The table lists the mean nearest-neighbour distance, ionisation energy and minimum direct gap of 14 single layers, calculated with rev-vdW-DF2 in CP2K.

| crystal | mean nearest-neighbour distance (Å) | ionisation energy (eV) | minimum direct gap (eV) |
|---|---|---|---|
| BAs | 1.9593 | 4.941 | 0.824 |
| ZnAl2S4 | 2.2671 | 5.069 | 1.750 |
| MgAl2S4 | 2.2743 | 5.334 | 2.077 |
| GaSe | 2.4720 | 5.881 | 1.963 |
| ZnCdCl4 | 2.5224 | 8.055 | 3.966 |
| NbReSe4 | 2.5445 | 5.382 | 1.276 |
| MoTeSe | 2.6142 | 5.076 | 1.247 |
| Ge2TeSe | 2.6766 | 4.359 | 0.784 |
| InSe | 2.6849 | 6.196 | 1.526 |
| GeTe | 2.7616 | 4.368 | 0.969 |
| SnSe2 | 2.7627 | 6.162 | 1.030 |
| ZnCdI4 | 2.9196 | 6.387 | 2.161 |
| Pb2TeSe | 2.9404 | 4.482 | 1.036 |
| PbI2 | 3.2971 | 6.380 | 2.970 |

Of all entries, PbI2 has the largest mean nearest-neighbour distance (3.2971 Å) and BAs the smallest (1.9593 Å). Sorting by mean nearest-neighbour distance leaves the ionisation energy without any clear pattern. ZnCdI4 and Pb2TeSe have nearly the same mean nearest-neighbour distance, 2.9196 Å and 2.9404 Å, but clearly different ionisation energies, 6.387 eV and 4.482 eV.